The following table reports calculated values of the band gaps for 8 crystals of space group Amm2 that contain oxygen, obtained at the vdW-DF level in SIESTA. The crystal structures used here had previously been relaxed with PBEsol. The mean atomic mass given in the table is not a calculated result but follows directly from the chemical formula.

| crystal | band gap (eV) | mean atomic mass (u) |
|---|---|---|
| NbPb2BiO6 | 1.76 | 81.2 |
| LaNbPb2O6 | 2.64 | 74.2 |
| YNbPb2O6 | 2.98 | 69.2 |
| ScNbPb2O6 | 2.74 | 64.8 |
| Sr2ZrHfO6 | 3.68 | 54.1 |
| Sr2ZrSnO6 | 2.62 | 48.1 |
| MgZn2CdO4 | 1.02 | 41.4 |
| Sr2ZrTiO6 | 2.83 | 41.0 |

No consistent connection between the mean atomic mass and the band gap emerges from these data.

These calculations leave open whether each of the crystals can be made, and several of them have so far existed only on paper.